Table of maximum atomic spin moment and density of states near the Fermi level for crystals that contain antimony

Each row of the table is one of 10 crystals that contain antimony. The columns give maximum atomic spin moment and density of states near the Fermi level, calculated with PBEsol and the program VASP. Not every crystal in this list may be possible to make. Calculations of this kind do not answer that question. Some exist only on paper.

| crystal | structure | max. spin moment of an atom (μB) | DOS within 0.2 eV of the Fermi level (states/eV per atom) |
|---|---|---|---|
| FeSbTeC | Pmn2_1 | 1.7 | 0.7 |
| Fe3SbO6 | R3 | 3.6 | 0.7 |
| Mn2NiAuSb2 | R3m | 4.0 | 0.3 |
| Mn3Ni2PtSb3 | P3m1 | 3.7 | 0.2 |
| LaFe2SbO6 | R32 | 2.6 | 0.6 |
| LaRu2SbO6 | R32 | 0.7 | 0.6 |
| Co3Cu3Sb2 | Amm2 | 1.0 | 0.9 |
| CrNiSb | P-62m | 3.1 | 0.5 |
| GdAuSb2 | P4/nmm | 6.7 | 0.4 |
| Co3Ag3Sb2 | P4mm | 1.6 | 1.0 |

For Co3Ag3Sb2 the density of states near the Fermi level is 1.0 states/eV per atom, the highest value in the table. For Mn3Ni2PtSb3 it is 0.2 states/eV per atom, the lowest value. There is a general trend between the maximum atomic spin moment and the density of states near the Fermi level. It is not strict, but a larger maximum atomic spin moment mostly means a lower density of states near the Fermi level. An example against the trend is FeSbTeC compared with LaRu2SbO6. With 1.7 μB against 0.7 μB, FeSbTeC has the larger maximum atomic spin moment. Its density of states near the Fermi level, however, is higher: 0.7 states/eV per atom against 0.6 states/eV per atom. We now average the density of states near the Fermi level over two groups. For the 3 crystals that contain nickel, the mean is 0.3 states/eV per atom. For all others it is 0.7 states/eV per atom.